## Calculated ionisation energy, electron affinity and band gap for films with (11-20) faces

I used SIESTA with PBE to calculate the ionisation energy, electron affinity and band gap of the 7 films with (11-20) faces in this table. I did not relax the structures with the method used for these numbers. They were relaxed with LDA first.

| crystal | crystal structure | film | ionisation energy (eV) | electron affinity (eV) | band gap (eV) |
|---|---|---|---|---|---|
| Zr2HfS6(11-20) | P-3m1 | 9.3 Å | 5.07 | 4.585 | 0.49 |
| GeSn(11-20) | R-3m | 6.4 Å, H-capped | 4.59 | 3.509 | 1.08 |
| Al3BAs4(11-20) | R3m | 7.7 Å | 5.02 | 4.126 | 0.89 |
| NaNbSeS(11-20) | P-6m2 | 8.5 Å | 3.41 | 3.251 | 0.15 |
| ScAlO3(11-20) | R3c | 10.1 Å | 6.51 | 2.526 | 3.98 |
| ZnHgTeSe(11-20) | R3m | 6.4 Å | 5.08 | 3.479 | 1.60 |
| Li3Sb(11-20) | P6_3/mmc | 4.6 Å | 3.21 | 2.343 | 0.87 |

Of all entries, ScAlO3(11-20) comes out with the largest band gap (3.98 eV). The smallest band gap is that of NaNbSeS(11-20), at 0.15 eV. On the whole, the band gap is larger where the ionisation energy is higher. Zr2HfS6(11-20) and GeSn(11-20) go against this. Zr2HfS6(11-20) has the higher ionisation energy of the two, 5.07 eV compared with 4.59 eV, but its band gap, 0.49 eV, is smaller than the 1.08 eV of GeSn(11-20).